# Computed density and volume per atom for crystals that contain tellurium

Values for density and volume per atom of 18 crystals that contain tellurium come from PBE calculations run in VASP. Mean atomic masses are from the formulas, not from the runs.

| crystal | structure | density (g/cm³) | mean atomic mass (u) | volume per atom (Å³) |
|---|---|---|---|---|
| Be3TeO2 | P6/mmm | 2.572 | 31.11 | 20.08 |
| BeTeS4 | I4/mmm | 3.683 | 44.14 | 19.90 |
| B2Te | Cmmm | 4.777 | 49.74 | 17.29 |
| Mg3Te | P1 | 3.443 | 50.13 | 24.18 |
| Mg5Te2 | R3m | 3.422 | 53.82 | 26.12 |
| TeS2 | CdI2 type | 3.776 | 63.91 | 28.10 |
| RbNa3Te2 | P-6m2 | 3.589 | 68.27 | 31.59 |
| RbNa3Te2 | P6/mmm | 3.025 | 68.27 | 37.48 |
| BeTe | P4_12_12 | 4.979 | 68.31 | 22.78 |
| PTe | Fd-3m | 5.990 | 79.29 | 21.98 |
| ScTe | P6_3/mmc | 5.605 | 86.28 | 25.56 |
| TiSiTe4 | F-43m | 5.767 | 97.73 | 28.14 |
| ScSbTe3 | Cmmm | 4.521 | 109.90 | 40.37 |
| ZrIn2Te2 | P4/mmm | 4.722 | 115.21 | 40.52 |
| GeSbTe3 | P-6m2 | 4.967 | 115.44 | 38.59 |
| Cd3HgTe4 | P4/mmm | 7.526 | 131.03 | 28.91 |
| Cd2HgTe3 | I-4m2 | 6.142 | 134.70 | 36.42 |
| HgTe | wurtzite | 7.382 | 164.09 | 36.91 |

A larger volume per atom usually goes with a higher mean atomic mass. RbNa3Te2 (P6/mmm) and TiSiTe4 go against this: RbNa3Te2 (P6/mmm) has the larger volume per atom (37.48 Å³ vs 28.14 Å³), yet its mean atomic mass is lower (68.27 u vs 97.73 u).

Mg5Te2 is likewise an exception. Compared with PTe, it has the larger volume per atom (26.12 Å³ against 21.98 Å³), while its mean atomic mass (53.82 u) is lower than that of PTe (79.29 u). The volume per atom averages 20.92 Å³ over the 3 crystals that contain beryllium and 30.81 Å³ over the rest. The volume per atom of RbNa3Te2 (P6/mmm) and HgTe is nearly the same, 37.48 Å³ vs 36.91 Å³, while the mean atomic mass is 68.27 u vs 164.09 u. ZrIn2Te2 tops the table in volume per atom with 40.52 Å³, while B2Te sits at the bottom with 17.29 Å³.

PBE tends to overestimate volumes slightly, so the densities here are likely slightly low.